Table of gap between filled and empty levels and substitution energy for point defects in crystals that contain chlorine

The following table contains the gap between filled and empty levels and substitution energy of 9 point defects in crystals that contain chlorine. These values were obtained by calculation with r2SCAN+D3(BJ), run in VASP 6.6.1.

```json
[
  {"crystal": "CaCl2", "crystal structure": "R-3m", "defect": "Br-doped, cell of 48 atoms", "gap between filled and empty levels (eV)": 5.68, "substitution energy (eV)": 0.412},
  {"crystal": "BeCl2", "crystal structure": "Ibam", "defect": "S-doped, cell of 30 atoms", "gap between filled and empty levels (eV)": 1.90, "substitution energy (eV)": 2.653},
  {"crystal": "AlClO", "crystal structure": "Pmmn", "defect": "F-doped, cell of 24 atoms", "gap between filled and empty levels (eV)": 1.70, "substitution energy (eV)": 3.421},
  {"crystal": "ZrCl4", "crystal structure": "P2/c", "defect": "Se-doped, cell of 30 atoms", "gap between filled and empty levels (eV)": 0.83, "substitution energy (eV)": 2.925},
  {"crystal": "ZrI2Cl2", "crystal structure": "P2/c", "defect": "S-doped, cell of 30 atoms", "gap between filled and empty levels (eV)": 0.75, "substitution energy (eV)": 2.074},
  {"crystal": "SbI3Cl8", "crystal structure": "P-1", "defect": "Se-doped, cell of 36 atoms", "gap between filled and empty levels (eV)": 0.73, "substitution energy (eV)": 1.389},
  {"crystal": "CdCl2", "crystal structure": "P-4m2", "defect": "In-doped, cell of 24 atoms", "gap between filled and empty levels (eV)": 0.24, "substitution energy (eV)": 1.069},
  {"crystal": "Bi2BrClO2", "crystal structure": "P4mm", "defect": "Pb-doped, cell of 24 atoms", "gap between filled and empty levels (eV)": 0.13, "substitution energy (eV)": 1.232},
  {"crystal": "MgZnCl4", "crystal structure": "P-4m2", "defect": "Al-doped, cell of 24 atoms", "gap between filled and empty levels (eV)": 0.01, "substitution energy (eV)": 3.728}
]
```

The highest substitution energy in the table was that of Al-doped MgZnCl4 (3.728 eV), and the lowest was that of Br-doped CaCl2 (0.412 eV). The values did not reveal any clear connection between the substitution energy and the gap between filled and empty levels.